# Calculated outward shift of the neighbours and maximum shift of a host atom of point defects in crystals that contain oxygen

PBEsol calculations in CP2K 2026.2 give the outward shift of the neighbours and maximum shift of a host atom of the 12 point defects in crystals that contain oxygen listed here.

```
crystal    crystal structure                               defect  mean outward shift of neighbours (Å)  max. shift of a host atom (Å)
GeO2                P4_12_12         Ge vacancy, cell of 23 atoms                                 −0.42                           0.74
CaRu2O6                P-31m  Ca-on-Ru antisite, cell of 27 atoms                                  0.30                           0.31
BaNbO3      cubic perovskite         Ba vacancy, cell of 39 atoms                                  0.04                           0.04
IrO2                P4_2/mnm          O vacancy, cell of 23 atoms                                 −0.14                           0.21
RuO2                P4_2/mnm         Ru vacancy, cell of 23 atoms                                  0.18                           0.22
TiNbO4                  Pmma  Ti-on-Nb antisite, cell of 24 atoms                                 −0.03                           0.07
AlInO3              P6_3/mmc  Al-on-In antisite, cell of 40 atoms                                 −0.18                           0.18
CaH2CClO3               C2/m         Ca vacancy, cell of 31 atoms                                  0.08                           0.92
SrO                rock salt          O vacancy, cell of 31 atoms                                  0.07                           0.07
Bi2BrClO2                  –  Br vacancy, sheet, cell of 23 atoms                                  0.00                           0.06
PdN2O6                     –   N vacancy, sheet, cell of 35 atoms                                 −0.37                           1.21
TiIrO4                  Cmmm         Ti vacancy, cell of 23 atoms                                  0.15                           0.19
```

Here the maximum shift of a host atom says little about the outward shift of the neighbours. The N vacancy in PdN2O6 has the largest maximum shift of a host atom, 1.21 Å, and the Ba vacancy in BaNbO3 the smallest, 0.04 Å.